In the following table, 12 crystals of space group P3m1 are compared by their maximum atomic spin moments. These values come from calculations with PBE in Quantum ESPRESSO 7.5. The mean atomic mass does not come from the calculations, since it is fixed by the chemical formula.

```
crystal      max. spin moment of an atom (μB)  mean atomic mass (u)
MnCoPd                                   3.49                 73.43
MgCdCo4O6                                2.40                 39.04
ZnCd2CuO4                                0.40                 52.22
TaNb4CrN6                                0.67                 57.38
MnCoNi                                   2.46                 57.52
FeCoNi9Pt                                2.97                 69.84
Mn2Cd2AsPI2                              3.90                 86.80
Ni2Cu3Ir                                 0.64                 83.37
Co8Pd3Ir3                                2.02                 97.67
CoNi2Ir3Si3                              2.00                 93.03
Hf3Fe8W                                  1.84                 97.17
MnCoPt                                   3.34                102.98
```

No clear tendency links the mean atomic mass to the maximum atomic spin moment in these results. Looking at the maximum atomic spin moment, the two ends of the range are Mn2Cd2AsPI2 with 3.90 μB and ZnCd2CuO4 with 0.40 μB.